This entry records the band gap, lattice parameter a and formation energy of 6 crystals with the rutile structure. The values came from WC calculations run in SIESTA.

| crystal | band gap (eV) | a (Å) | formation energy (eV/atom) |
|---|---|---|---|
| SiO2 | 5.19 | 4.2029 | -2.831 |
| SnO2 | 0.30 | 4.8075 | -1.704 |
| WO2 | 0.00 | 4.9620 | -2.027 |
| RuSe2 | 0.00 | 5.6465 | -0.143 |
| PbO2 | 0.00 | 5.0472 | -0.798 |
| RuS2 | 0.00 | 5.3240 | -0.501 |

In most cases, a crystal with a larger lattice parameter a also showed a higher formation energy. WO2 and SnO2 were one exception. Although WO2 had the larger lattice parameter a (4.9620 Å, against 4.8075 Å for SnO2), its formation energy of -2.027 eV/atom was lower than the -1.704 eV/atom of SnO2. RuSe2 came out with the largest lattice parameter a (5.6465 Å), while SiO2 had the smallest lattice parameter a (4.2029 Å).